## Calculated formation energy and net spin moment per atom for crystals of two elements

This table lists the formation energy and net spin moment per atom of 9 crystals of two elements. We calculate all values with SCAN in VASP.

```
crystal,structure,formation energy (eV/atom),net moment per atom (μB)
CoCu2,fluorite,0.527,0.7
CoW,WC type,0.362,0.5
AgRu,WC type,0.597,0.6
FeCo3,Cu3Au type,-0.074,2.0
CoAg,WC type,0.386,0.9
Ta2Co,antifluorite,0.248,0.4
VPd3,Cu3Au type,-0.279,0.3
Co2Pd,CdI2 type,0.052,1.3
FeCo3,Cmmm,-0.069,2.0
```

We see no clear link between the net spin moment per atom and the formation energy across this table.